Computed maximum gap near the Fermi level and defect formation energy, point defects in crystals that contain scandium

For 9 point defects in crystals that contain scandium, the maximum gap near the Fermi level and defect formation energy below were calculated with PBEsol in GPAW.

```
crystal     crystal structure                                                                              defect  max. gap near the Fermi level (eV)  defect formation energy (eV)
LuScTa2O8                  P2                                          Ta vacancy (site 1 of 2), cell of 23 atoms                               2.566                          15.3
Sc3In2N5                 C2/m                                   In-on-Sc antisite (site 2 of 2), cell of 30 atoms                               1.478                           4.5
BaScIO2                  Cmcm                                                         I vacancy, cell of 29 atoms                               2.537                           3.4
Y2Sc3N5                  C2/m                                  N vacancy (next to 3 Sc and 3 Y), cell of 29 atoms                               0.348                           3.3
Sc2InN3                  Immm  N vacancy (site 1 of 2), +2.4% biaxial strain in the (001) plane, cell of 29 atoms                               0.899                           2.7
ScBiSb2Te6                  –                                   Te vacancy (site 3 of 6), sheet, cell of 19 atoms                               0.300                           2.1
ScAlCu2O4                C2/m                                                 Al-on-Sc antisite, cell of 32 atoms                               1.968                           1.3
MgSc2Se4               spinel                                                   Se interstitial, cell of 29 atoms                               0.823                           0.9
ScInSb2Te6                  –                            In-on-Sb antisite (site 1 of 2), sheet, cell of 20 atoms                               0.248                          -0.2
```

The largest maximum gap near the Fermi level belongs to the Ta vacancy in LuScTa2O8, at 2.566 eV, and the smallest maximum gap near the Fermi level to the In-on-Sb antisite in ScInSb2Te6, at 0.248 eV. Crystals with a larger maximum gap near the Fermi level mostly have a higher defect formation energy. Compare the Al-on-Sc antisite in ScAlCu2O4 and the N vacancy in Y2Sc3N5: the Al-on-Sc antisite in ScAlCu2O4 has the larger maximum gap near the Fermi level (1.968 eV, 0.348 eV), but the lower defect formation energy (1.3 eV, 3.3 eV). Compare the Ta vacancy in LuScTa2O8 (maximum gap near the Fermi level 2.566 eV, defect formation energy 15.3 eV) with the I vacancy in BaScIO2 (maximum gap near the Fermi level 2.537 eV, defect formation energy 3.4 eV): close in maximum gap near the Fermi level, clearly apart in defect formation energy. The mean maximum gap near the Fermi level is 2.357 eV among the 3 crystals that contain oxygen and 0.683 eV among the rest. The defects are neutral, and their energies are for atoms exchanged with the pure elements.